**Calculated work function and density of states near the Fermi level of sheets that contain titanium**

For 9 sheets that contain titanium, the table gives the work function and density of states near the Fermi level obtained from rev-vdW-DF2 calculations in VASP 6.6.1.

```
crystal               form  work function (eV)  DOS within 0.2 eV of the Fermi level (states/eV per atom)
HfTiSe2S2     single layer               5.686                                                       0.14
Ti2MoSn2Se10  single layer               5.646                                                       0.52
TiPbTe3           2 layers               5.099                                                       0.57
Zr2TiWSe8     single layer               5.237                                                       0.55
TiCrS4            2 layers               6.145                                                       0.34
TiSn2Se6          2 layers               5.907                                                       0.27
Ti2W2Te7S     single layer               5.043                                                       0.61
TiSeS         single layer               5.628                                                       0.24
TiCrTe4       single layer               5.091                                                       0.41
```

At 6.145 eV, the work function of TiCrS4 is the largest in the set. That of Ti2W2Te7S, 5.043 eV, is the smallest. The work function and the density of states near the Fermi level tend to move in opposite directions: crystals with a larger work function mostly show a lower density of states near the Fermi level. An exception is Zr2TiWSe8 against TiCrTe4: Zr2TiWSe8 has the larger work function of the two (5.237 eV against 5.091 eV), yet its density of states near the Fermi level of 0.55 states/eV per atom is higher than that of TiCrTe4 (0.41 states/eV per atom). On average, the work function is 5.078 eV for the 3 crystals that contain tellurium and 5.708 eV for the rest. Although the work function of Ti2MoSn2Se10 (5.646 eV) is close to that of TiSeS (5.628 eV), the densities of states near the Fermi level are clearly apart, 0.52 states/eV per atom and 0.24 states/eV per atom.